ABINIT was used with PBEsol to calculate effective electron mass, density and formation energy. The calculations cover 8 crystals of space group R3m. The table below gives the results.

```
crystal      electron mass (mₑ)  density (g/cm³)  formation energy (eV/atom)
ScGaO3                      0.3             4.70                     -2.5265
Zr2Si3GeN8                  0.2             5.16                     -0.9438
NaAgCl2                     0.4             3.08                     -1.0843
Si3GeSn2N8                  0.2             5.90                     -0.4919
ZnCdSe2                     0.1             5.54                     -0.5903
ZrSi3GeSnN8                 0.2             5.52                     -0.7067
SiC                         0.3             3.23                     -0.2749
GaInO3                      0.1             6.37                     -1.4645
```

For GaInO3, the density is 6.37 g/cm³. No other crystal in the table reaches this value. At the other end, NaAgCl2 has the lowest density, 3.08 g/cm³. Sorting by effective electron mass gives a rough picture of the density. Crystals with a larger effective electron mass mostly have a lower density. The tendency does not hold for every pair. For Si3GeSn2N8, the effective electron mass is larger than for ZnCdSe2 (0.2 mₑ and 0.1 mₑ), but the density is higher (5.90 g/cm³ and 5.54 g/cm³).